**Computed bulk modulus and lattice parameter b for a set of crystals of space group P2 that contain oxygen**

Listed below are 8 crystals of space group P2 that contain oxygen together with their bulk modulus and lattice parameter b, as calculated with PET-OMat-S in UPET.

```
crystal,bulk modulus (GPa),b (Å)
ZrHfTiMoO8,169.3,5.61
HfTiNbMoO8,166.4,5.63
MgZnMo2O8,126.4,5.77
MgZnW2O8,136.1,5.77
MgMnW2O8,128.7,5.80
MgCdW2O8,124.5,5.89
MgHgW2O8,115.9,5.94
Li2MnFeO4,112.1,5.96
```

There is a general tendency for the bulk modulus to be lower where the lattice parameter b is larger. A counterexample is provided by MgMnW2O8 and MgZnMo2O8. With a lattice parameter b of 5.80 Å, MgMnW2O8 lies above MgZnMo2O8 at 5.77 Å, but its bulk modulus, at 128.7 GPa, is higher than the 126.4 GPa found for MgZnMo2O8. In the series MgZnW2O8 5.77 Å, MgCdW2O8 5.89 Å, MgHgW2O8 5.94 Å, only one element changes, moving down a group of the periodic table, and the lattice parameter b rises at every step. The 3 crystals that contain molybdenum have a mean lattice parameter b of 5.67 Å, the others one of 5.87 Å. The lattice parameter b spans a range from 5.61 Å for ZrHfTiMoO8 to 5.96 Å for Li2MnFeO4.